Crystals that contain aluminium: density of states near the Fermi level and degree of spin polarisation near the Fermi level

Using VASP with PBE, we calculated the density of states near the Fermi level and degree of spin polarisation near the Fermi level of 10 crystals that contain aluminium. Here are the numbers.

| crystal | structure | DOS within 0.2 eV of the Fermi level (states/eV per atom) | degree of spin polarisation (%) |
|---|---|---|---|
| AlCo4Ge | P-6m2 | 1.60 | 63.30 |
| LaNdAl2Si2 | Imm2 | 2.92 | 88.55 |
| AlCoAgIr | F-43m | 1.10 | 70.33 |
| Al4CoNi2Pt | I4/mmm | 0.49 | 21.05 |
| LaTiAl2O6 | R32 | 0.30 | 100.00 |
| Ti2NbAl3Co2 | Pmm2 | 0.86 | 13.22 |
| TaAlCo4 | F-43m | 1.28 | 3.00 |
| Al2CoAg | R3m | 0.74 | 45.97 |
| Mn2ZnAl4Ni | Pmmm | 0.42 | 3.20 |
| TiAl3O6 | R3 | 0.44 | 100.00 |

The 6 crystals that contain cobalt have a mean degree of spin polarisation near the Fermi level of 36.14 %, compared with 72.94 % for the others. In this table there is no clear relation between the density of states near the Fermi level and the degree of spin polarisation near the Fermi level. These results do not tell us which of the crystals can be made. Some of them exist only on paper.